Table of Debye temperature, minimum optical phonon frequency and shear modulus for crystals of space group Imm2

The following table gives calculated values of Debye temperature, minimum optical phonon frequency and shear modulus for 9 crystals of space group Imm2. All calculations used PBEsol and were run in Quantum ESPRESSO.

| crystal | elastic Debye temperature (K) | min. optical phonon at Γ (cm⁻¹) | shear modulus (GPa) |
|---|---|---|---|
| TaNbN2 | 701.99 | 196.11 | 259.7 |
| B3SbAsP | 649.55 | 137.50 | 117.0 |
| GaB2P3 | 728.05 | 135.50 | 104.1 |
| AlGa2As2P | 375.84 | 72.12 | 44.4 |
| Ga3SbAsP | 322.61 | 56.57 | 40.2 |
| Al3SbAsP | 369.27 | 69.45 | 36.8 |
| MgZnCdO3 | 340.23 | 79.68 | 30.0 |
| In3SbAsP | 232.15 | 39.81 | 25.1 |
| Al2SeS2 | 311.03 | 51.10 | 20.6 |

Reading down the shear modulus column, the highest value is that of TaNbN2, 259.7 GPa, and the lowest value is that of Al2SeS2, 20.6 GPa. The shear modulus and the Debye temperature tend to rise together: where the shear modulus is higher, the Debye temperature is usually higher too. The trend does not hold for every pair. TaNbN2 has the higher shear modulus (259.7 GPa against 104.1 GPa), yet its Debye temperature is lower than that of GaB2P3 (701.99 K against 728.05 K).